A look at the density of states near the Fermi level, maximum atomic spin moment and degree of spin polarisation near the Fermi level of crystals that contain vanadium

For this comparison I took 10 crystals that contain vanadium and calculated their density of states near the Fermi level, maximum atomic spin moment and degree of spin polarisation near the Fermi level with RPBE, using VASP. Before these calculations, I had relaxed the crystal structures with PBEsol.

```
crystal   structure  DOS within 0.2 eV of the Fermi level (states/eV per atom)  max. spin moment of an atom (μB)  degree of spin polarisation (%)
La2VFeS6      Fm-3m                                                        0.9                               2.2                            14.42
Rb2KVF6       Fm-3m                                                        0.8                               1.9                           100.00
KNa2VF6       Fm-3m                                                        0.8                               1.9                           100.00
KVTl2F6       Fm-3m                                                        0.7                               1.9                           100.00
VTeO         Pmn2_1                                                        0.6                               1.8                            44.41
NbVO4          Imm2                                                        0.2                               1.6                            82.31
KVAg2F6       Fm-3m                                                        0.8                               1.5                            91.33
HfVS4         P-4m2                                                        0.5                               1.4                            85.13
VSeO         Pmn2_1                                                        0.5                               1.3                            68.17
VSO          Pmn2_1                                                        0.5                               0.9                            46.57
```

I see a general tendency for the density of states near the Fermi level to be higher when the maximum atomic spin moment is larger. It is a tendency, not a law. KVTl2F6 and KVAg2F6 break the pattern. With 1.9 μB, KVTl2F6 has the larger maximum atomic spin moment (against 1.5 μB for KVAg2F6), while its density of states near the Fermi level of 0.7 states/eV per atom is lower than the 0.8 states/eV per atom of KVAg2F6. La2VFeS6 has the highest density of states near the Fermi level here (0.9 states/eV per atom), while NbVO4 sits at the other end with 0.2 states/eV per atom. On average, the density of states near the Fermi level is 0.5 states/eV per atom for the 4 crystals that contain oxygen and 0.8 states/eV per atom for the rest.